## Calculated values of formation energy and band gap for crystals of space group R-3m that contain bismuth

For 10 crystals of space group R-3m that contain bismuth I calculated the formation energy and band gap with PBE, running the calculations in ABINIT 10.8.3. The results are in the table that follows.

| crystal | formation energy (eV/atom) | band gap (eV) |
|---|---|---|
| GaBi | 0.14 | 0.00 |
| GeBi2Te4 | -0.02 | 0.00 |
| BaAu4Bi2 | -0.27 | 0.00 |
| CaZrBi2 | -0.56 | 0.00 |
| LiBiO2 | -1.27 | 1.19 |
| Li6AgBiO6 | -1.44 | 0.60 |
| NaLi6BiO6 | -1.63 | 1.33 |
| CsLi6BiO6 | -1.64 | 1.41 |
| RbLi6BiO6 | -1.66 | 1.42 |
| KLi6BiO6 | -1.67 | 1.45 |

- The series NaLi6BiO6 1.33 eV, KLi6BiO6 1.45 eV, RbLi6BiO6 1.42 eV, CsLi6BiO6 1.41 eV differs in a single element, taken from successive rows of one group, yet the band gap does not move steadily one way.
- On the whole, the formation energy is lower where the band gap is larger, though not in every case.
- The tendency does not hold for LiBiO2 and Li6AgBiO6. The band gap of LiBiO2 is 1.19 eV and that of Li6AgBiO6 is 0.60 eV, but the formation energy of LiBiO2, -1.27 eV/atom, is higher than the -1.44 eV/atom of Li6AgBiO6.
- The 6 crystals that contain oxygen have a mean band gap of 1.23 eV, the others one of 0.00 eV.

Whether all of these crystals can be made is not something these calculations reveal, and some exist only on paper.